Computed elastic constant C12, formation energy and elastic constant C11 for crystals that contain oxygen

Below are calculated elastic constant C12, formation energy and elastic constant C11 for 8 crystals that contain oxygen. The values come from MACE-MPA-0+D3(BJ) calculations run in MACE.

| crystal | C12 (GPa) | formation energy (eV/atom) | C11 (GPa) |
|---|---|---|---|
| Sr2HfPbO6 (P4/m) | 89.3 | -2.78 | 211.88 |
| YSc3B4O12 (R32) | 144.4 | -3.24 | 270.12 |
| ZrHfO4 (P-4m2) | 240.3 | -3.66 | 349.44 |
| LuTaO4 (I-4m2) | 97.1 | -3.46 | 344.32 |
| Na2TaNbO6 (Fm-3m) | 76.0 | -2.71 | 412.46 |
| RbKSn2O3 (R-3m) | 20.6 | -1.62 | 73.05 |
| Ba2TiSnO6 (Fm-3m) | 92.8 | -2.89 | 278.61 |
| Cs2Zn3N2O (P6/mmm) | 69.4 | -0.02 | 48.12 |

Across the table, the elastic constant C12 largely falls as the formation energy rises. YSc3B4O12 has a higher formation energy than LuTaO4, -3.24 eV/atom against -3.46 eV/atom, but a higher elastic constant C12, 144.4 GPa against 97.1 GPa. This runs against the trend. ZrHfO4 has the highest elastic constant C12 in the table (240.3 GPa), and RbKSn2O3 has the lowest elastic constant C12 (20.6 GPa).